Using VASP 6.6.1, the Fermi velocity, density, formation energy and lattice parameter a of the 13 crystals of space group Pmmm that contain rhodium collected in this table were computed with PBEsol.

| crystal | mean Fermi velocity (×10⁵ m/s) | density (g/cm³) | formation energy (eV/atom) | a (Å) |
|---|---|---|---|---|
| InCuAgRh | 6.901 | 10.59 | -0.124 | 3.82 |
| Zr2GaRh | 3.629 | 8.39 | -0.624 | 3.10 |
| MnInNiRh | 4.432 | 9.67 | -0.148 | 3.44 |
| AlRhIr | 4.006 | 10.86 | 0.026 | 2.70 |
| NbCoAgRh | 3.768 | 10.69 | -0.047 | 3.54 |
| NiRhRu2 | 3.270 | 11.87 | 0.117 | 2.63 |
| AlCo2Rh | 2.169 | 8.68 | -0.198 | 2.62 |
| TiAlCoRh | 2.904 | 7.57 | -0.726 | 2.98 |
| MnGaNiRh | 4.320 | 9.36 | -0.347 | 3.30 |
| AlFePdRh | 2.878 | 9.08 | -0.470 | 2.91 |
| Hf2GaRh | 3.885 | 12.81 | -0.605 | 3.09 |
| Ti2GaRh | 2.861 | 7.57 | -0.614 | 2.89 |
| AlFeNiRh | 2.522 | 8.25 | -0.385 | 3.32 |

Crystals with a higher density tend to have a higher formation energy as well. Compared with MnInNiRh, Hf2GaRh has a higher density (12.81 g/cm³ vs. 9.67 g/cm³) and still a lower formation energy (-0.605 eV/atom vs. -0.148 eV/atom), contrary to the trend. Across the table, the formation energy ranges from -0.726 eV/atom for TiAlCoRh to 0.117 eV/atom for NiRhRu2. The 4 crystals that contain gallium have a mean formation energy of -0.547 eV/atom, compared with -0.217 eV/atom for the rest.